The values in the table are computed ones: the density, formation energy and volume per atom of 17 crystals of space group Fd-3m, from PET-MAD-S 1.6 runs in UPET.

| crystal | density (g/cm³) | formation energy (eV/atom) | volume per atom (Å³) |
|---|---|---|---|
| AlCd | 5.94 | 0.24 | 19.5 |
| MgAl | 2.27 | 0.05 | 18.8 |
| InTl | 9.38 | 0.02 | 28.3 |
| WMo | 14.66 | 0.00 | 15.8 |
| TaW | 17.98 | -0.07 | 16.8 |
| AlCu | 5.63 | -0.07 | 13.3 |
| LiZn | 4.21 | -0.22 | 14.2 |
| Ga3Te4 | 5.88 | -0.24 | 29.0 |
| In3Te4 | 5.90 | -0.40 | 34.4 |
| SnSe2 | 5.67 | -0.42 | 27.0 |
| MgHgTe2 | 7.17 | -0.48 | 27.8 |
| Ta2C | 14.91 | -0.64 | 13.9 |
| Pb2SeS | 7.75 | -0.69 | 28.1 |
| Ti2C | 4.49 | -0.80 | 13.3 |
| ZrHfC2 | 9.50 | -1.09 | 12.8 |
| Zr2CN | 6.87 | -1.59 | 12.6 |
| CaMgS2 | 2.63 | -2.08 | 20.3 |

We looked for a trend between the density and the volume per atom here and found none worth stating. Keep in mind that density is simply the mean atomic mass over the volume per atom. If the mass is in u and the volume in Å³, a factor of 1.6605 converts the result to g/cm³. Averaged over the 3 crystals that contain magnesium, the density is 4.02 g/cm³. For the remaining crystals the average is 8.48 g/cm³.